Values of band gaps in crystals that contain indium

This entry gives the calculated band gaps for 15 crystals that contain indium, obtained with LDA (VWN) in FLEUR. The geometries rest on a prior relaxation with PBEsol, a different method from the one used for the values. The mean atomic mass listed here derives from the formula and needs no calculation.

```
crystal,structure,mean atomic mass (u),band gap (eV)
GaInN2,P-4m2,53,0.34
BaInBi,P6_3/mmc,154,0.00
GaInO3,R-3,47,1.65
Sc2InN3,P-3m1,41,0.93
AlInO3,R3c,38,2.43
InP3,R-3m,52,0.00
In3SbP2,I-4m2,88,0.00
GaIn2Sb2As,P3m1,103,0.00
Ga4InP5,I-4m2,55,1.21
InCuO2,P6_3/mmc,53,0.36
Ga3InN4,P3m1,48,0.74
ScInN2,R-3m,47,1.78
InHg2,I4/mmm,172,0.00
InP,wurtzite,73,0.51
AlInP2,P-4m2,51,1.49
```

InP3 and AlInP2 have nearly the same mean atomic mass (52 u and 51 u) but clearly different band gaps (0.00 eV and 1.49 eV). As a rule, the band gap is smaller where the mean atomic mass is higher, with some exceptions.

Against the trend, the band gap of InP is larger than that of InP3, 0.51 eV against 0.00 eV, although its mean atomic mass is higher, 73 u against 52 u. The 3 crystals that contain oxygen have a mean band gap of 1.48 eV, the others a mean of 0.58 eV.